# Mean nearest-neighbour distance, density and density of states near the Fermi level across crystals of space group R3m that contain copper

This brief covers 6 crystals of space group R3m that contain copper. The mean nearest-neighbour distance, density and density of states near the Fermi level in the table come from my LDA calculations in Quantum ESPRESSO.

| crystal | mean nearest-neighbour distance (Å) | density (g/cm³) | DOS within 0.2 eV of the Fermi level (states/eV per atom) |
|---|---|---|---|
| TaCuIr3W | 2.5332 | 19.2 | 0.85 |
| TaCuRh3W | 2.5266 | 14.5 | 1.04 |
| TaCo3CuW | 2.4278 | 14.2 | 1.30 |
| TaNi3CuW | 2.4557 | 14.0 | 1.20 |
| TaCuWMo3 | 2.6416 | 13.2 | 0.71 |
| Co2Ni2Cu | 2.4117 | 9.8 | 1.03 |

The mean nearest-neighbour distance and the density of states near the Fermi level tend to move in opposite directions in this table. I note an exception in TaNi3CuW and Co2Ni2Cu. The mean nearest-neighbour distance is 2.4557 Å for TaNi3CuW and 2.4117 Å for Co2Ni2Cu, and the density of states near the Fermi level is 1.20 states/eV per atom and 1.03 states/eV per atom, so the density of states near the Fermi level of TaNi3CuW is higher.